Calculated longitudinal speed of sound, minimum optical phonon frequency and density for crystals that contain niobium

This entry gives longitudinal speed of sound, minimum optical phonon frequency and density for 6 crystals that contain niobium. The values come from SevenNet-l3i5 calculations in SevenNet.

| crystal | longitudinal speed of sound (km/s) | min. optical phonon at Γ (cm⁻¹) | density (g/cm³) |
|---|---|---|---|
| NbMoCN (P4/mmm) | 7.12 | -131.4 | 8.270 |
| BaCaNb2O6 (P4/mmm) | 6.74 | -99.1 | 5.519 |
| Sr2NbRuO6 (P4/mmm) | 6.59 | 73.1 | 5.862 |
| YNbO4 (P2/c) | 6.38 | 123.0 | 5.369 |
| Ba2ZrNbO6 (Fm-3m) | 6.38 | 90.0 | 6.199 |
| NbV3 (P4/mmm) | 5.83 | 118.4 | 6.896 |

There is a tendency here. Crystals with a higher minimum optical phonon frequency usually have a lower longitudinal speed of sound. An example that breaks the trend is YNbO4, whose minimum optical phonon frequency of 123.0 cm⁻¹ is higher than the 118.4 cm⁻¹ of NbV3, but whose longitudinal speed of sound of 6.38 km/s is higher than the 5.83 km/s of NbV3. The minimum optical phonon frequency of YNbO4 is 123.0 cm⁻¹, the highest here. The minimum optical phonon frequency of NbMoCN is -131.4 cm⁻¹, the lowest here.

Negative frequencies in the table are imaginary frequencies. Where one appears, the structure is not stable in this form.